Results for films with (10-10) faces that contain carbon: mean nearest-neighbour distance and surface energy

We calculated the mean nearest-neighbour distance and surface energy of 10 films with (10-10) faces that contain carbon with PET-MAD-S 1.6, using UPET. The results are collected in the table.

| crystal | crystal structure | film | mean nearest-neighbour distance (Å) | surface energy (J/m²) |
|---|---|---|---|---|
| Zr3CN2(10-10) | P-3m1 | 5.6 Å | 2.0944 | 2.8 |
| HfTiC2(10-10) | R-3m | 4.6 Å | 2.0640 | 4.2 |
| WSiC2(10-10) | P6_3mc | 13.4 Å | 1.8933 | 2.0 |
| Hf2CN(10-10) | P-3m1 | 11.0 Å | 2.2456 | 2.9 |
| TiTa2C3(10-10) | P-3m1 | 10.8 Å | 2.0814 | 4.1 |
| Zr2HfCN2(10-10) | P-3m1 | 8.4 Å | 2.1555 | 2.9 |
| Re2C(10-10) | P6_3/mmc | 9.9 Å | 2.1078 | 3.7 |
| TaVC2(10-10) | R-3m | 3.5 Å | 2.0237 | 2.9 |
| HfTa2C3(10-10) | P-3m1 | 5.5 Å | 2.0223 | 4.0 |
| TaNb2C3(10-10) | P-3m1 | 5.5 Å | 2.0501 | 3.5 |

The largest mean nearest-neighbour distance in the table belongs to Hf2CN(10-10), at 2.2456 Å. The smallest belongs to WSiC2(10-10), at 1.8933 Å. For this set of crystals, the mean nearest-neighbour distance and the surface energy appear to vary independently of each other. Two crystals of nearly equal mean nearest-neighbour distance, TaVC2(10-10) at 2.0237 Å and HfTa2C3(10-10) at 2.0223 Å, have a clearly different surface energy, namely 2.9 J/m² and 4.0 J/m².